**Calculated c-axis Drude plasma energy, mean nearest-neighbour distance and lattice parameter c of crystals of space group P-3m1**

Using PBEsol calculations run in Quantum ESPRESSO, the c-axis Drude plasma energy, mean nearest-neighbour distance and lattice parameter c were determined for 8 crystals of space group P-3m1. The results are shown below.

```
crystal   c-axis Drude plasma energy (eV)  mean nearest-neighbour distance (Å)  c (Å)
Al3CoRu2                            5.331                               2.5118  5.082
Al3NiRu2                            4.540                               2.5170  5.072
Sc2HfN3                             4.815                               2.2215  7.752
NiMo2                               4.248                               2.6327  6.749
Ti2RuC2N                            4.410                               2.1201  7.038
ZrNb2C3                             5.373                               2.2467  7.818
HfTi2C2N                            4.866                               2.1654  7.581
NiRu2                               6.208                               2.5892  6.296
```

At 6.208 eV, the c-axis Drude plasma energy of NiRu2 is highest among these crystals, and at 4.248 eV, that of NiMo2 is lowest. Here the lattice parameter c varies without any evident dependence on the c-axis Drude plasma energy. Al3CoRu2 and ZrNb2C3 have almost the same c-axis Drude plasma energy, 5.331 eV and 5.373 eV, yet their values of the lattice parameter c differ clearly, at 5.082 Å and 7.818 Å.